For 9 films with (11-20) faces, the mean nearest-neighbour distance and surface energy listed here were calculated with MACE-MPA-0, using MACE.

\begin{tabular}{lrrrr}
\hline
crystal & crystal structure & film & mean nearest-neighbour distance (Å) & surface energy (J/m²) \\
\hline
CdS(11-20) & wurtzite & 4.1 Å & 2.493 & 0.245 \\
Sb(11-20) & R-3m & 4.4 Å & 2.908 & 0.259 \\
In2SbAs(11-20) & P3m1 & 4.5 Å & 2.670 & 0.330 \\
PdTe(11-20) & NiAs type & 8.4 Å & 2.710 & 0.411 \\
Cd2AgAuSb2(11-20) & R3m & 7.1 Å & 2.817 & 0.458 \\
NaNbO3(11-20) & R3c & 5.5 Å & 2.006 & 0.653 \\
AlNi2AuSb2(11-20) & R3m & 4.2 Å & 2.436 & 0.751 \\
CoPd(11-20) & WC type & 9.3 Å & 2.473 & 1.611 \\
TaNbC2(11-20) & R-3m & 6.3 Å & 2.128 & 2.653 \\
\hline
\end{tabular}

Of the crystals listed, Sb(11-20) has the largest mean nearest-neighbour distance, 2.908 Å, and NaNbO3(11-20) the smallest, 2.006 Å. Where the surface energy is higher, the mean nearest-neighbour distance is usually smaller. An exception appears with Cd2AgAuSb2(11-20) and CdS(11-20). Although Cd2AgAuSb2(11-20) has the higher surface energy (0.458 J/m² against 0.245 J/m²), its mean nearest-neighbour distance of 2.817 Å is larger than the 2.493 Å of CdS(11-20).